# Band gaps calculated for crystals of space group Ima2

The following table summarizes the band gaps of 11 crystals of space group Ima2, as calculated with GPAW at the HSE06@PBE level. Prior to these calculations, all structures were relaxed at the r2SCAN level. The mean atomic mass is included for reference and is derived from the chemical formula rather than from the calculations.

| crystal | band gap (eV) | mean atomic mass (u) |
|---|---|---|
| Sr2In2O5 | 2.3 | 54 |
| HfSiO4 | 6.1 | 45 |
| Lu2SO2 | 3.3 | 83 |
| Cd2TeSe | 1.0 | 108 |
| GeSnN2 | 1.3 | 55 |
| SiGeO4 | 6.1 | 27 |
| CdZnS2 | 2.4 | 60 |
| SnSiO4 | 4.4 | 35 |
| MgSnTeSe | 0.6 | 87 |
| CdSnTeSe | 0.6 | 109 |
| In2TeO | 1.1 | 93 |

In most cases, the band gap is smaller where the mean atomic mass is higher. Contrary to this tendency, Lu2SO2 has a higher mean atomic mass than Sr2In2O5 (83 u against 54 u), while its band gap is larger (3.3 eV against 2.3 eV).